**Comparing films that contain silicon by work function and density of states near the Fermi level**

None of the numbers below were measured. The work function and density of states near the Fermi level of these 12 films that contain silicon were calculated with PBE in CP2K.

| crystal | crystal structure | film | work function (eV) | DOS within 0.2 eV of the Fermi level (states/eV per atom) |
|---|---|---|---|---|
| TiIrSi2(010) | Pmc2_1 | 4.7 Å | 4.968 | 0.732 |
| MoSiGe(010) | P2_1/m | 3.4 Å | 4.625 | 0.552 |
| TaSiAs(100) | P4/nmm | 8.8 Å | 4.615 | 0.494 |
| HfTiSiC(010) | Pmc2_1 | 4.8 Å | 4.241 | 0.853 |
| LaPt2Si2(100) | P4/nmm | 4.3 Å | 4.005 | 0.677 |
| W3MoSi8(010) | Immm | 7.9 Å | 4.524 | 0.548 |
| NbSi2(0001) | P6_422 | 4.4 Å | 4.562 | 0.617 |
| ZrPtSi2(110) | Pmn2_1 | 10.0 Å | 4.612 | 0.465 |
| NbSiAs(100) | P4/nmm | 7.0 Å | 4.575 | 0.574 |
| NiSi(001) | Pnma | 11.2 Å | 4.478 | 0.407 |
| CdCo2Si(110) | P4/mmm | 7.9 Å | 4.484 | 1.201 |
| TiNbSi4(110) | F222 | 8.4 Å | 4.234 | 0.464 |

In this table, work function and density of states near the Fermi level show no clear connection.